# Crystals that contain gallium compared by formation energy and mean nearest-neighbour distance

Here we collect calculated values of the formation energy and mean nearest-neighbour distance for 9 crystals that contain gallium. Every value comes from PBE calculations run in GPAW 26.7.0.

| crystal | structure | formation energy (eV/atom) | mean nearest-neighbour distance (Å) |
|---|---|---|---|
| LaGaGe | P-6m2 | -0.73 | 2.78 |
| AlGa3Sb4 | P3m1 | -0.16 | 2.69 |
| GaSi | rock salt | 0.32 | 2.63 |
| GaNi3Hg2 | P4/mmm | -0.01 | 2.62 |
| GaCd2Ni3 | P4/mmm | -0.13 | 2.60 |
| GaCo | CsCl type | -0.25 | 2.50 |
| GaIn2P3 | P3m1 | -0.28 | 2.48 |
| GaInCo2Cu2 | P-6m2 | 0.09 | 2.46 |
| GaCuSeS | Pmm2 | -0.52 | 2.35 |

In this table there is no clear relation between the mean nearest-neighbour distance and the formation energy. The formation energy ranges from -0.73 eV/atom for LaGaGe up to 0.32 eV/atom for GaSi.